**Work function, surface energy and mean nearest-neighbour distance of films with (010) faces**

The table lists the work function, surface energy and mean nearest-neighbour distance of 17 films with (010) faces, calculated with PBE in VASP.

```
crystal         crystal structure    film  work function (eV)  surface energy (J/m²)  mean nearest-neighbour distance (Å)
TaNb3Ru4(010)                Cmmm   6.0 Å               4.417                    2.9                                2.620
CoNiSi2(010)               Pmc2_1  17.5 Å               4.168                    2.9                                2.264
TaW(010)                     Imma   9.1 Å               4.691                    2.8                                2.731
ZrTiN(010)                   Cmmm   3.8 Å               3.479                    2.3                                2.115
TaNbSi2(010)                 Amm2   9.8 Å               4.013                    2.1                                2.603
CoNiSiGe(010)              Pmc2_1  17.8 Å               4.291                    1.9                                2.295
ZrHfSi2(010)               P2_1/m   7.6 Å               3.554                    1.8                                2.551
Ni2SiGe(010)               P2_1/m   6.9 Å               4.633                    1.6                                2.288
Si2C(010)                    C2/m   6.5 Å               4.629                    1.4                                1.751
ZnPd2(010)                   Pnma   4.2 Å               4.715                    1.3                                2.598
Pt2SiGe(010)               P2_1/m   7.4 Å               4.701                    1.2                                2.416
TiSi(010)                    Cmmm  14.6 Å               3.553                    1.2                                2.642
ZrP2(010)                    Pnma   3.5 Å               4.483                    1.0                                2.353
Pt3Te2Se4(010)               C2/m   5.8 Å               5.294                    0.7                                2.508
K2CuAs(010)                  Cmcm  15.2 Å               2.624                    0.5                                2.807
VRuO4(010)                   Cmmm  13.3 Å               6.189                    0.5                                1.860
InSb(010)                    Pmmn  12.0 Å               4.407                    0.2                                3.081
```

- Compare TaNb3Ru4(010) and ZrP2(010): nearly equal work function (4.417 eV, 4.483 eV), clearly different surface energy (2.9 J/m², 1.0 J/m²).
- Across these crystals, work function and surface energy do not follow each other in any clear way.
- The surface energy averages 2.6 J/m² among the 3 crystals that contain tantalum and 1.3 J/m² among the rest.